Calculated maximum shift of a host atom, outward shift of the neighbours and defect formation energy of lithium vacancies

Below are maximum shift of a host atom, outward shift of the neighbours and defect formation energy of 20 lithium vacancies, calculated with PBEsol using VASP.

```
crystal,crystal structure,defect,max. shift of a host atom (Å),mean outward shift of neighbours (Å),defect formation energy (eV)
Li3Au,Fm-3m,"Li vacancy (next to 8 Li), cell of 31 atoms",0.2,-0.200,0.028
Li4Mg2SiSn,Cmm2,"Li vacancy (site 1 of 5), cell of 31 atoms",0.8,-0.332,0.225
Li,bcc,"Li vacancy, cell of 53 atoms",0.2,-0.200,0.575
LiAl2Ir,Heusler,"Li vacancy, cell of 31 atoms",0.1,-0.097,0.704
LiZn,CsCl type,"Li vacancy, cell of 31 atoms",0.2,-0.218,0.719
Li2AlAuAs2,R3m,"Li vacancy (4-fold site), cell of 23 atoms",0.3,-0.317,0.869
Li2O,R-3m,"Li vacancy, +1.6% biaxial strain in the (111) plane, cell of 23 atoms",0.2,0.091,0.882
LiRh,WC type,"Li vacancy, cell of 35 atoms",0.1,-0.047,1.511
LiInAg2,Heusler,"Li vacancy, cell of 31 atoms",0.0,-0.041,1.555
LiMgN,Pnma,"Li vacancy, cell of 23 atoms",0.4,-0.082,1.951
Li3CrO4,Pmn2_1,"Li vacancy (site 2 of 2), cell of 31 atoms",0.2,0.140,2.572
LiAuO,Cmme,"Li vacancy, cell of 23 atoms",0.4,0.040,3.223
LiNb2O4,Pnnm,"Li vacancy, cell of 27 atoms",0.1,0.066,3.272
Li2GePbS4,I-42m,"Li vacancy, cell of 31 atoms",0.2,-0.021,3.313
LiIO3,P6_3,"Li vacancy, cell of 29 atoms",0.4,0.130,4.791
Li3AlGa2O6,C2/m,"Li vacancy (site 2 of 2), cell of 35 atoms",0.1,0.056,4.944
NaLiNb2O6,R3,"Li vacancy, cell of 39 atoms",0.2,0.116,4.963
LiTaO3,R3c,"Li vacancy, cell of 39 atoms",0.1,0.107,5.131
LiNbO3,R-3,"Li vacancy, cell of 39 atoms",0.1,0.088,5.616
Li2ZrF6,P-31m,"Li vacancy, cell of 26 atoms",0.1,0.121,7.446
```

The Li vacancy in Li2ZrF6 and the Li vacancy in Li3Au mark the two ends of the range in defect formation energy, with 7.446 eV and 0.028 eV. Crystals with a higher defect formation energy mostly have a larger outward shift of the neighbours as well. The trend does not hold for the Li vacancy in LiNbO3 and the Li vacancy in Li3CrO4. Although the defect formation energy of the Li vacancy in LiNbO3 is higher (5.616 eV versus 2.572 eV), its outward shift of the neighbours is smaller (0.088 Å versus 0.140 Å).

All defects are neutral. Their energies refer to atoms exchanged with the pure elements.